Computed shear modulus, bulk modulus, mean nearest-neighbour distance and maximum zone-centre phonon frequency without LO shift of crystals that contain sulfur

I computed shear modulus, bulk modulus, mean nearest-neighbour distance and maximum zone-centre phonon frequency without LO shift for 6 crystals that contain sulfur with PBEsol, using CP2K. The results are in the table.

| crystal | structure | shear modulus (GPa) | bulk modulus (GPa) | mean nearest-neighbour distance (Å) | max. phonon at Γ, no LO shift (cm⁻¹) |
|---|---|---|---|---|---|
| TaNbS8 | P422 | 54.0 | 74 | 2.2743 | 378.7 |
| Ge6Te2Se3S | C2/m | 44.0 | 60 | 2.7947 | 184.2 |
| Sc2AlGaS5O | Cm | 36.7 | 84 | 2.2491 | 571.0 |
| TiSnS4 | Imma | 24.2 | 42 | 2.4665 | 354.8 |
| SrAg2S2 | I4_1/amd | 16.6 | 43 | 2.4952 | 347.8 |
| SiGeSe2S2 | C2 | 15.3 | 23 | 2.2195 | 508.9 |

- Of all entries, Ge6Te2Se3S has the largest mean nearest-neighbour distance (2.7947 Å) and SiGeSe2S2 the smallest (2.2195 Å).
- The mean nearest-neighbour distance and the maximum zone-centre phonon frequency without LO shift tend to move in opposite directions here.
- Sc2AlGaS5O and SiGeSe2S2 go against this. Sc2AlGaS5O has the larger mean nearest-neighbour distance (2.2491 Å against 2.2195 Å), yet its maximum zone-centre phonon frequency without LO shift is higher: 571.0 cm⁻¹ against 508.9 cm⁻¹.

Calculations of this kind do not show whether all of these crystals can be made. Some exist only on paper.